### Antimony-doped crystals: distance to the site's neighbours, substitution energy and change in volume per atom

Listed are 10 antimony-doped crystals. For each, distance to the site's neighbours, substitution energy and change in volume per atom were calculated with MACE-MPA-0, using MACE.

```
crystal,crystal structure,defect,mean distance to neighbours (Å),substitution energy (eV),change in volume (%)
TiTaSi2,Immm,"Sb-doped, +1% biaxial strain in the (010) plane, cell of 32 atoms",2.973,0.9,3.491
KMgAs,P6_3mc,"Sb-doped, cell of 24 atoms",2.745,0.6,0.183
Sc4C3,I-43d,"Sb-doped, cell of 28 atoms",2.660,1.4,7.582
Si4Ge3Sn,P3m1,"Sb-doped, cell of 32 atoms",2.613,0.2,-0.193
Ga5BAs6,Pmm2,"Sb-doped, cell of 24 atoms",2.611,0.7,2.055
Cu2ZnSnS4,I-4,"Sb-doped, cell of 32 atoms",2.589,1.1,1.095
W2MoN3,P-6m2,"Sb-doped, cell of 24 atoms",2.535,4.8,10.677
NiSi2,fluorite,"Sb-doped, cell of 24 atoms",2.474,1.4,3.601
Ti2NbMoN4,P-3m1,"Sb-doped, cell of 32 atoms",2.298,4.4,2.215
ZnCdSiO4,I2_12_12_1,"Sb-doped, cell of 28 atoms",1.924,5.1,4.474
```

Distance to the site's neighbours ranges from 1.924 Å for Sb-doped ZnCdSiO4 to 2.973 Å for Sb-doped TiTaSi2. In most cases, the higher the substitution energy, the smaller the distance to the site's neighbours. One exception: substitution energy is 0.9 eV for Sb-doped TiTaSi2 and 0.2 eV for Sb-doped Si4Ge3Sn, while distance to the site's neighbours is 2.973 Å for Sb-doped TiTaSi2 and 2.613 Å for Sb-doped Si4Ge3Sn, so the distance to the site's neighbours of Sb-doped TiTaSi2 is larger despite its higher substitution energy. Defect energies are for neutral defects, with atoms exchanged with the pure elements.